**Lattice parameter a and density of states near the Fermi level in crystals of space group P4/mmm that contain tellurium**

The table below lists the lattice parameter a and density of states near the Fermi level of 14 crystals of space group P4/mmm that contain tellurium. I calculated all values with r2SCAN in GPAW.

```
crystal       a (Å)  DOS within 0.2 eV of the Fermi level (states/eV per atom)
PtGeTeSe     3.9002                                                       0.35
PtPb3TeSe3   6.0708                                                       0.33
In2TeS       4.2160                                                       0.35
LaTiTeO2     4.1796                                                       0.42
Cd3SnTe4     4.3499                                                       0.22
Pt2TeSe      3.8365                                                       0.49
HgZnTe2      4.2044                                                       0.40
CdSnTeS      4.2820                                                       0.15
Cd2Sn2TeSe3  5.9135                                                       0.16
Zn2Sn2TeSe3  5.7271                                                       0.21
Cd2TeSe      4.1602                                                       0.28
ZnCdTe2      4.1803                                                       0.42
CuGeTeSe     3.8443                                                       0.43
CdPtTeSe     3.9417                                                       0.32
```

Pt2TeSe has the highest density of states near the Fermi level here (0.49 states/eV per atom), while CdSnTeS sits at the other end with 0.15 states/eV per atom. As a rule of thumb, the lattice parameter a and the density of states near the Fermi level pull in opposite directions here: where the lattice parameter a is larger, the density of states near the Fermi level tends to be lower. The tendency does not hold for PtPb3TeSe3 compared with CdSnTeS. Although the lattice parameter a of PtPb3TeSe3 is larger (6.0708 Å against 4.2820 Å), its density of states near the Fermi level, 0.33 states/eV per atom, is higher than the 0.15 states/eV per atom of CdSnTeS. Averaging the density of states near the Fermi level gives 0.18 states/eV per atom for the 4 crystals that contain tin and 0.38 states/eV per atom for all the others.